Degree of spin polarisation near the Fermi level and mean nearest-neighbour distance for a set of crystals of space group P-3m1

Below are 11 crystals of space group P-3m1 with their degree of spin polarisation near the Fermi level and mean nearest-neighbour distance. Each value was calculated in GPAW with PBE+D3(BJ).

```
crystal,degree of spin polarisation (%),mean nearest-neighbour distance (Å)
Mn2Sb2Te5,13.2,2.8937
VSnTe4,59.3,2.8294
VSn2Se6,69.3,2.6518
VSnSe4,70.0,2.6121
VSnSe2S2,68.0,2.5338
ZrVSe2S2,63.7,2.5287
VPtSe4,76.9,2.5141
VSn2S6,85.9,2.5085
VTeS,17.3,2.4549
V2Se2S,98.0,2.2738
ZrVO4,100.0,2.0358
```

In most cases, the mean nearest-neighbour distance is smaller where the degree of spin polarisation near the Fermi level is higher. This is a tendency, not a rule. The trend does not hold for VSnSe4 and VTeS. Degree of spin polarisation near the Fermi level: 70.0 % for VSnSe4, 17.3 % for VTeS. Mean nearest-neighbour distance: 2.6121 Å for VSnSe4, 2.4549 Å for VTeS. So VSnSe4 has the higher degree of spin polarisation near the Fermi level, but its mean nearest-neighbour distance is larger. Of the crystals listed, 3 contain tellurium. On average their degree of spin polarisation near the Fermi level is 29.9 %. The other crystals average 79.0 %.